# Maximum atomic spin moment and Fermi velocity for a set of crystals that contain copper

For 17 crystals that contain copper, the maximum atomic spin moment and Fermi velocity were computed with LDA, using SIESTA. The results are given in the table. The crystal structures had been relaxed with PBE before these calculations. Unlike the other columns, the mean atomic mass follows from the chemical formula and needs no calculation.

```json
[
  {"crystal": "CoCuPt2", "structure": "Pmmm", "max. spin moment of an atom (μB)": 1.9, "mean atomic mass (u)": 128, "mean Fermi velocity (×10⁵ m/s)": 3.185},
  {"crystal": "VCuS2", "structure": "P-3m1", "max. spin moment of an atom (μB)": 1.8, "mean atomic mass (u)": 45, "mean Fermi velocity (×10⁵ m/s)": 1.368},
  {"crystal": "CoCu2Pt", "structure": "Cmmm", "max. spin moment of an atom (μB)": 1.8, "mean atomic mass (u)": 95, "mean Fermi velocity (×10⁵ m/s)": 2.503},
  {"crystal": "CoNi2Cu", "structure": "P4mm", "max. spin moment of an atom (μB)": 1.6, "mean atomic mass (u)": 60, "mean Fermi velocity (×10⁵ m/s)": 2.515},
  {"crystal": "CoNiCu", "structure": "P3m1", "max. spin moment of an atom (μB)": 1.6, "mean atomic mass (u)": 60, "mean Fermi velocity (×10⁵ m/s)": 2.867},
  {"crystal": "CoCu", "structure": "Cmmm", "max. spin moment of an atom (μB)": 1.6, "mean atomic mass (u)": 61, "mean Fermi velocity (×10⁵ m/s)": 2.978},
  {"crystal": "CoCu", "structure": "P-3m1", "max. spin moment of an atom (μB)": 1.5, "mean atomic mass (u)": 61, "mean Fermi velocity (×10⁵ m/s)": 4.183},
  {"crystal": "CoCu", "structure": "WC type", "max. spin moment of an atom (μB)": 1.5, "mean atomic mass (u)": 61, "mean Fermi velocity (×10⁵ m/s)": 2.815},
  {"crystal": "CoCu2Ag", "structure": "Cmmm", "max. spin moment of an atom (μB)": 1.5, "mean atomic mass (u)": 73, "mean Fermi velocity (×10⁵ m/s)": 2.995},
  {"crystal": "AlCoCu2", "structure": "R3m", "max. spin moment of an atom (μB)": 0.9, "mean atomic mass (u)": 53, "mean Fermi velocity (×10⁵ m/s)": 3.046},
  {"crystal": "NiCuRh", "structure": "I4mm", "max. spin moment of an atom (μB)": 0.6, "mean atomic mass (u)": 75, "mean Fermi velocity (×10⁵ m/s)": 2.478},
  {"crystal": "NiCuRh", "structure": "Fmm2", "max. spin moment of an atom (μB)": 0.6, "mean atomic mass (u)": 75, "mean Fermi velocity (×10⁵ m/s)": 2.554},
  {"crystal": "NiCuIr", "structure": "Fmm2", "max. spin moment of an atom (μB)": 0.5, "mean atomic mass (u)": 105, "mean Fermi velocity (×10⁵ m/s)": 2.680},
  {"crystal": "NiCuIr", "structure": "P3m1", "max. spin moment of an atom (μB)": 0.5, "mean atomic mass (u)": 105, "mean Fermi velocity (×10⁵ m/s)": 2.678},
  {"crystal": "NiCu2Pt", "structure": "Cmmm", "max. spin moment of an atom (μB)": 0.3, "mean atomic mass (u)": 95, "mean Fermi velocity (×10⁵ m/s)": 2.665},
  {"crystal": "NiCu", "structure": "WC type", "max. spin moment of an atom (μB)": 0.1, "mean atomic mass (u)": 61, "mean Fermi velocity (×10⁵ m/s)": 3.217},
  {"crystal": "VCoCu", "structure": "I4mm", "max. spin moment of an atom (μB)": 0.0, "mean atomic mass (u)": 58, "mean Fermi velocity (×10⁵ m/s)": 1.444}
]
```

CoCu (P-3m1) has the highest Fermi velocity in the table (4.183 ×10⁵ m/s), and VCuS2 the lowest (1.368 ×10⁵ m/s). Sorting the table by mean atomic mass does not bring the Fermi velocity into any recognizable order. CoNiCu and CoCu (P-3m1) have nearly the same mean atomic mass (60 u and 61 u) but clearly different Fermi velocities: 2.867 ×10⁵ m/s and 4.183 ×10⁵ m/s.